### Computed electron affinity, ionisation energy and band gap of films that contain oxygen

For 13 films that contain oxygen I calculated the electron affinity, ionisation energy and band gap with vdW-DF-cx, running the calculations in VASP. The results are in the table that follows. All structures come from an earlier relaxation with PBEsol.

| crystal | crystal structure | film | electron affinity (eV) | ionisation energy (eV) | band gap (eV) |
|---|---|---|---|---|---|
| TiGeO4(010) | Cmmm | 16.1 Å | 6.67 | 7.729 | 1.06 |
| SnO2(001) | rutile | 4.8 Å | 5.80 | 6.324 | 0.52 |
| SnSiO4(100) | P-42_1m | 8.9 Å | 5.78 | 7.794 | 2.01 |
| La5Bi5S2O18(001) | – | 10 Å, S at the surface | 5.65 | 5.939 | 0.29 |
| SiGeO4(010) | P2_1/c | 4.3 Å | 5.55 | 8.780 | 3.23 |
| LaBiO4(001) | – | 10 Å, O at the surface | 5.25 | 5.870 | 0.62 |
| TiO2(10-11) | P3_221 | 3.9 Å | 4.83 | 7.487 | 2.65 |
| Cu2O(111) | Pn-3m | 4.9 Å | 4.51 | 5.302 | 0.80 |
| SiO2(100) | rutile | 8.4 Å | 4.03 | 8.805 | 4.78 |
| HfTiO4(100) | Pmn2_1 | 5.8 Å | 3.57 | 7.679 | 4.11 |
| ZrTiO4(010) | P2/c | 11.0 Å | 3.12 | 5.872 | 2.75 |
| ZrO2(100) | P4_2/nmc | 3.6 Å | 2.69 | 6.229 | 3.54 |
| CsCNO(100) | Pnma | 11.7 Å | 1.85 | 5.873 | 4.02 |

Of all the crystals here, SiO2(100) has the largest band gap (4.78 eV), while La5Bi5S2O18(001) has the smallest (0.29 eV). Crystals with a larger band gap mostly have a smaller electron affinity. TiGeO4(010) and La5Bi5S2O18(001) go against this: with 1.06 eV against 0.29 eV, TiGeO4(010) has the larger band gap, while its electron affinity (6.67 eV) is larger than that of La5Bi5S2O18(001) (5.65 eV).